# Calculated formation energy and mean nearest-neighbour distance of crystals of four elements

What follows is a table of 11 crystals of four elements together with their formation energy and mean nearest-neighbour distance, each value calculated with MACE-MPA-0 in MACE.

```
crystal,structure,formation energy (eV/atom),mean nearest-neighbour distance (Å)
Sc2Al5InO12,R3,-3.051,1.92
Zn4SiSnO8,P2/m,-1.771,1.94
ZrHf2GeO8,I-42m,-3.191,1.95
MgTi2GeO6,R3,-2.676,1.96
HfZn3SnO7,I4mm,-1.629,2.00
TiTa2CN2,Pm,-0.839,2.08
Sc2AlInN4,I-4m2,-1.104,2.15
Zn4TeSe2O,P-42m,-0.752,2.24
PdRuSiGe,P4mm,-0.358,2.55
Ca2ZrHfS6,Pmc2_1,-1.745,2.58
MnGaNiPt,F-43m,-0.412,2.62
```

Of the crystals in the table, PdRuSiGe has the highest formation energy, at −0.358 eV/atom, and ZrHf2GeO8 the lowest formation energy, at −3.191 eV/atom. As a broad tendency, the crystals with a larger mean nearest-neighbour distance are also the ones with a higher formation energy, though not in every case. Not every pair fits the tendency. The mean nearest-neighbour distance of Ca2ZrHfS6 (2.58 Å) is larger than that of TiTa2CN2 (2.08 Å), but the formation energy of Ca2ZrHfS6, −1.745 eV/atom, is lower than the −0.839 eV/atom found for TiTa2CN2. With mean nearest-neighbour distance values of 1.92 Å and 1.94 Å, Sc2Al5InO12 and Zn4SiSnO8 are close in this respect, but their formation energy values of −3.051 eV/atom and −1.771 eV/atom set them clearly apart.

Calculations of this kind do not show whether all of these crystals can be made, and some of them exist only on paper.